The effective electron mass and band gap of 7 crystals that contain oxygen are tabulated below. I obtained them from calculations with mBJ, carried out in VASP. Before these calculations, all structures had been relaxed with r2SCAN. Mean atomic mass is fixed by the formula, so it is not a result of these calculations.

| crystal | electron mass (mₑ) | band gap (eV) | mean atomic mass (u) |
|---|---|---|---|
| CaCO3 (Pnma) | 1.25 | 6.691 | 20.0 |
| RbAlSiO4 (P6_3) | 0.53 | 7.443 | 29.2 |
| TiNiO3 (R3c) | 1.99 | 2.851 | 30.9 |
| MgSc2HfO6 (P-3m1) | 1.11 | 4.441 | 38.9 |
| ZrHf2SiO8 (Cmm2) | 1.23 | 4.147 | 50.4 |
| LuGaO3 (C2/m) | 0.46 | 5.224 | 58.5 |
| NaBiO2 (I4_1/amd) | 0.34 | 1.754 | 66.0 |

Crystals with a higher mean atomic mass tend to have a smaller effective electron mass, though not in every case. I find that ZrHf2SiO8 and RbAlSiO4 break the tendency. ZrHf2SiO8 has the higher mean atomic mass (50.4 u to 29.2 u), while its effective electron mass, 1.23 mₑ, is larger than that of RbAlSiO4, 0.53 mₑ. The effective electron mass ranges from 0.34 mₑ for NaBiO2 to 1.99 mₑ for TiNiO3. These calculations do not show whether all of these crystals can be made. Some of them exist only on paper.